## Calculated ionisation energy, interlayer binding energy, layer spacing and mean nearest-neighbour distance for sheets that contain bismuth

Calculations with PBE+D3(BJ), run in GPAW, gave the ionisation energy, interlayer binding energy, layer spacing and mean nearest-neighbour distance of 9 sheets that contain bismuth, which are listed in the table.

```
crystal                       form  ionisation energy (eV)  binding energy of the two layers (J/m²)  layer spacing (Å)  mean nearest-neighbour distance (Å)
Bi2TeSe2   turned 180°, Se over Se                   5.646                                     0.21              10.87                                 2.94
Bi2Se3     turned 180°, Se over Se                   5.677                                     0.22              10.58                                 2.90
BiSbTeSe2     parallel, Se over Se                   5.409                                     0.22              10.73                                 2.90
Bi2Te3        parallel, Te over Te                   5.096                                     0.23              11.30                                 3.09
Bi2Te2S    turned 180°, Te over Te                   5.187                                     0.23              10.86                                 3.00
BiSbTe3       parallel, Te over Te                   4.878                                     0.24              11.23                                 3.05
Bi2Se2S       parallel, Se over Bi                   5.633                                     0.34               9.69                                 2.87
Bi2Te2Se      parallel, Te over Bi                   5.105                                     0.37              10.28                                 3.05
MnBi2Te4      parallel, Te over Bi                   4.541                                     0.39              13.81                                 2.96
```

On the whole, the mean nearest-neighbour distance was smaller where the ionisation energy was higher, although the tendency was not strict. The tendency did not hold for Bi2Te2Se and MnBi2Te4. Although the ionisation energy of Bi2Te2Se was higher (5.105 eV, compared with 4.541 eV), its mean nearest-neighbour distance came out larger (3.05 Å, compared with 2.96 Å).